## Distance to the site's neighbours and change in volume per atom of point defects in crystals that contain carbon

The table lists the distance to the site's neighbours and change in volume per atom of 15 point defects in crystals that contain carbon. All values were calculated with PBEsol in VASP 6.6.1.

| crystal | crystal structure | defect | mean distance to neighbours (Å) | change in volume (%) |
|---|---|---|---|---|
| MoSi4C5 | R3m | 6.67% N | 1.9364 | -0.6 |
| Si5Ge2C3 | I-4m2 | 6.67% N | 1.9334 | 0.3 |
| TiTa3Al2C2 | P3m1 | B-doped, cell of 32 atoms | 2.1880 | 0.6 |
| Cr2Mo2CN3 | P3m1 | 25% V | 2.0812 | 1.0 |
| ZrNbCN | P3m1 | 11.1% O | 2.3034 | 0.1 |
| Cr2AlC | P6_3/mmc | Si-doped, cell of 32 atoms | 2.6911 | -0.8 |
| SiC | R3m | 14.3% S | 2.3463 | 7.9 |
| ScTaC2 | Pmmn | 25% B | 2.3039 | 2.7 |
| Zr4TiCN4 | Immm | 12.5% O | 2.3376 | 0.3 |
| NbWSi3C5 | P3m1 | V-doped, cell of 40 atoms | 1.9672 | -1.1 |
| ZrSiC2 | P6_3mc | 25% Sc | 2.1554 | -0.7 |
| Zr3HfCN3 | P3m1 | B-doped, cell of 32 atoms | 2.3164 | 0.7 |
| Si3Ge2C | I-4m2 | B-doped, cell of 30 atoms | 2.1267 | 1.1 |
| Nb2AlC | P6_3/mmc | B-doped, cell of 32 atoms | 2.1992 | 0.6 |
| ZrTiCN | P4mm | 25% V | 2.2212 | -4.2 |

The change in volume per atom is largest for SiC with 14.3% S and smallest for ZrTiCN with 25% V. The change in volume per atom and the distance to the site's neighbours show no clear relation in this table.